### Films that contain indium: ionisation energy, electron affinity and minimum direct gap

Each row gives one of 8 films that contain indium. The columns hold the ionisation energy, electron affinity and minimum direct gap, as calculated with revPBE in GPAW 26.7.0. Before these calculations, each structure had been relaxed with PBE.

| crystal | crystal structure | film | ionisation energy (eV) | electron affinity (eV) | minimum direct gap (eV) |
|---|---|---|---|---|---|
| AlIn3P4(010) | Cm | 6.2 Å | 5.22 | 4.44 | 0.8 |
| AlIn2As3(11-20) | P3m1 | 6.4 Å | 5.01 | 4.44 | 0.8 |
| CuInS2(110) | I-42d | 7.9 Å | 4.99 | 4.29 | 0.7 |
| GaInAsN(11-20) | P3m1 | 7.4 Å | 4.51 | 4.17 | 0.6 |
| AlInAsP(11-20) | R3m | 10.3 Å | 5.10 | 4.13 | 1.2 |
| AlGaInP3(11-20) | P3m1 | 8.0 Å | 5.42 | 3.94 | 1.7 |
| GaInAsP(11-20) | R3m | 8.3 Å | 5.07 | 3.79 | 1.3 |
| AlInSbP(11-20) | R3m | 4.3 Å | 5.28 | 3.59 | 1.7 |

Averaged over the 5 crystals that contain phosphorus, the electron affinity is 3.98 eV. Averaged over all others, it is 4.30 eV. Where the electron affinity is larger, the minimum direct gap is mostly smaller. AlIn3P4(010) has a larger electron affinity than GaInAsN(11-20), at 4.44 eV against 4.17 eV. Yet its minimum direct gap is larger, at 0.8 eV against 0.6 eV.